So far I have finished 16 crystals that contain iron. The table shows their density, formation energy and mean nearest-neighbour distance, all calculated with PBEsol in the unnamed plane-wave code.

```
crystal        structure  density (g/cm³)  formation energy (eV/atom)  mean nearest-neighbour distance (Å)
GaFeO3               R32              5.8                     -1.4918                                 1.94
La2TiFeS6          Fm-3m              5.1                     -1.4469                                 2.42
Y2Fe3Ru3Si4         P2/m              7.2                     -0.6519                                 2.45
MnFeB2            Pmn2_1              7.0                     -0.5130                                 1.96
FeNi3Si2            Amm2              7.6                     -0.4166                                 2.32
LuFe2        cubic Laves             11.1                     -0.1832                                 2.62
FePd3B4               Pm              9.1                     -0.1434                                 2.00
FePd4Pt3          I4/mmm             15.3                     -0.0756                                 2.73
Th2GdFe9             R3m             10.5                     -0.0428                                 2.57
ThGd2Fe9             R3m             10.0                     -0.0245                                 2.54
Fe5Co2              C2/m              8.6                     -0.0038                                 2.42
MnFeCoNi5         P4/mmm              9.0                      0.0121                                 2.46
Fe7Co4Ni3             Pm              8.8                      0.0168                                 2.46
FeHgSb2            P-3m1              9.6                      0.0859                                 2.67
Fe3Au         Cu3Au type             11.9                      0.1523                                 2.62
FeTe           rock salt              8.1                      0.3656                                 2.66
```

Of the crystals in the table, FePd4Pt3 has the highest density (15.3 g/cm³) and La2TiFeS6 the lowest density (5.1 g/cm³). I see a general tendency for a larger mean nearest-neighbour distance to go with a higher density. The trend fails for Y2Fe3Ru3Si4 and FePd3B4. Y2Fe3Ru3Si4 leads in mean nearest-neighbour distance, 2.45 Å to 2.00 Å, and yet its density of 7.2 g/cm³ is lower than the 9.1 g/cm³ of FePd3B4.